### Band gap, maximum atomic spin moment and density of crystals that contain silver

The table lists the band gap, maximum atomic spin moment and density of 6 crystals that contain silver. All values were calculated with rev-vdW-DF2 in VASP.

```
crystal    structure  band gap (eV)  max. spin moment of an atom (μB)  density (g/cm³)
CrAgP2Se6         C2           0.53                               2.8            4.982
AgAuReCl6         R3           0.32                               2.2            5.676
AgMoP2Se6         C2           0.19                               2.1            5.171
Co3Ni2Ag       P-3m1           0.00                               1.7            9.441
VAgP2Se6          C2           0.00                               1.9            4.965
Ag2ReCl6         R-3           0.50                               2.3            4.983
```

A trend links the two properties. When the band gap is larger, the maximum atomic spin moment is usually larger as well. For maximum atomic spin moment, CrAgP2Se6 stands at the top with 2.8 μB. Co3Ni2Ag stands at the bottom with 1.7 μB.